For 10 crystals of space group Pm-3m that contain aluminium we calculated the bulk moduli with PBEsol, running the unnamed code, and the results are summarised below. The mean atomic mass follows from the formula alone and needs no calculation.

```
crystal  mean atomic mass (u)  bulk modulus (GPa)
AlPt3                  153.06                 253
OsAl                   108.61                 252
Co3Al                   50.95                 207
AlPt                   111.03                 202
CuAl                    45.26                 130
AuAl                   111.98                 129
TiAl3                   32.20                 112
ZrAl3                   43.04                 109
YAl3                    42.46                  82
Sc3Al                   40.46                  68
```

The mean atomic mass generally follows the bulk modulus: where one is higher, the other is usually higher. Compare Co3Al and AuAl: 207 GPa against 129 GPa for the bulk modulus, but 50.95 u against 111.98 u for the mean atomic mass, so the mean atomic mass of Co3Al is lower despite its higher bulk modulus. Although their bulk moduli are close, at 130 GPa for CuAl and 129 GPa for AuAl, the mean atomic masses differ clearly: 45.26 u against 111.98 u.